Mean nearest-neighbour distance and formation energy for a set of crystals that contain titanium

We calculated the mean nearest-neighbour distance and formation energy of 9 crystals that contain titanium with r2SCAN+D3(BJ). The calculations used the unnamed code. The table gives the results. Mean atomic masses are taken from the formula alone.

| crystal | mean nearest-neighbour distance (Å) | formation energy (eV/atom) | mean atomic mass (u) |
|---|---|---|---|
| Sr2ZrTiO6 (I4/m) | 2.100 | -3.563 | 41.0 |
| TiSnO4 (I4_1md) | 1.967 | -2.590 | 38.4 |
| ZrHf2TiN2 (Amm2) | 2.157 | -1.404 | 87.3 |
| Hf2TiMoN2 (Amm2) | 2.088 | -1.191 | 88.1 |
| Ti2TeSe2S (P3m1) | 2.555 | -1.119 | 68.9 |
| TiWS4 (Imma) | 2.408 | -1.100 | 60.0 |
| TiPtSe3S (P3m1) | 2.489 | -0.923 | 85.3 |
| Ti2W2Te3S5 (Cm) | 2.482 | -0.846 | 83.9 |
| LiTi4CuAg2 (P4mm) | 2.716 | -0.027 | 59.7 |

Mean nearest-neighbour distance and formation energy mostly rise together. A larger mean nearest-neighbour distance usually comes with a higher formation energy. Compare Ti2TeSe2S with Ti2W2Te3S5. The mean nearest-neighbour distance of Ti2TeSe2S is larger, at 2.555 Å against 2.482 Å. But its formation energy is lower, at -1.119 eV/atom against -0.846 eV/atom. The formation energy is highest for LiTi4CuAg2, at -0.027 eV/atom, and lowest for Sr2ZrTiO6, at -3.563 eV/atom.